Substitution energy, distance to the site's neighbours, gap between filled and empty levels and change in volume per atom across a set of point defects in crystals that contain palladium

The table lists 6 point defects in crystals that contain palladium together with their substitution energy, distance to the site's neighbours, gap between filled and empty levels and change in volume per atom, as calculated with r2SCAN in VASP 6.6.1.

| crystal | crystal structure | defect | substitution energy (eV) | mean distance to neighbours (Å) | gap between filled and empty levels (eV) | change in volume (%) |
|---|---|---|---|---|---|---|
| ZrPdSn | half-Heusler | In-doped, cell of 24 atoms | 0.9 | 2.77 | 0.00 | 0.25 |
| LiZrAlPd | F-43m | Mg-doped, cell of 32 atoms | 1.0 | 2.80 | 0.00 | 1.30 |
| Y2NiPdBi2 | R3m | Co-doped, cell of 24 atoms | 1.1 | 2.79 | 0.00 | -0.11 |
| ThPdSn | half-Heusler | Zr-doped, cell of 24 atoms | 0.7 | 2.80 | 0.45 | -2.14 |
| K2PdCl4 | P4/mmm | Na-doped, cell of 28 atoms | 0.6 | 3.09 | 1.63 | -2.30 |
| Sr2PdO3 | Immm | N-doped, cell of 30 atoms | 4.5 | 1.94 | 0.41 | 0.59 |

As a rough rule here, the larger the gap between filled and empty levels, the smaller the change in volume per atom. N-doped Sr2PdO3 and Co-doped Y2NiPdBi2 go against this. The gap between filled and empty levels of N-doped Sr2PdO3 is larger (0.41 eV versus 0.00 eV), but its change in volume per atom, 0.59 %, is larger than the -0.11 % of Co-doped Y2NiPdBi2.

Defects are taken as neutral throughout, and atoms are exchanged with the pure elements when computing their energies.